## Calculated band gaps of crystals of space group R3

Listed are 12 crystals of space group R3 with their band gaps, as calculated with PBE in CP2K. All structures are those obtained by prior relaxation with LDA. Unlike the other quantities, the mean atomic mass is taken from the formula rather than calculated.

| crystal | mean atomic mass (u) | band gap (eV) |
|---|---|---|
| Sc3GaO6 | 30.06 | 4.42 |
| Mg2HfGeO6 | 39.57 | 4.29 |
| Mg2ZrGeO6 | 30.85 | 4.25 |
| Sc2AlInO6 | 32.77 | 4.13 |
| Mg2GeSnO6 | 33.59 | 3.40 |
| Mg2TiGeO6 | 26.51 | 3.36 |
| Li2TaSbO6 | 41.26 | 3.22 |
| NaLiNb2O6 | 31.17 | 3.21 |
| LaScAlInO6 | 42.17 | 3.02 |
| Sc2AlBiO6 | 42.19 | 2.70 |
| AlIn3O6 | 46.74 | 1.94 |
| Os4Si3Ge | 114.73 | 0.49 |

Of the crystals listed, Sc3GaO6 has the largest band gap (4.42 eV) and Os4Si3Ge the smallest band gap (0.49 eV). A larger band gap tends to go with a lower mean atomic mass. Mg2HfGeO6 departs from this: its band gap is larger than that of Mg2TiGeO6 (4.29 eV against 3.36 eV), yet its mean atomic mass is higher (39.57 u against 26.51 u). The comparison of Mg2GeSnO6 with NaLiNb2O6 also runs counter to the tendency. The band gap of Mg2GeSnO6 is larger (3.40 eV against 3.21 eV), while its mean atomic mass (33.59 u) is higher than that of NaLiNb2O6 (31.17 u). Band gaps calculated with PBE are usually smaller than measured ones.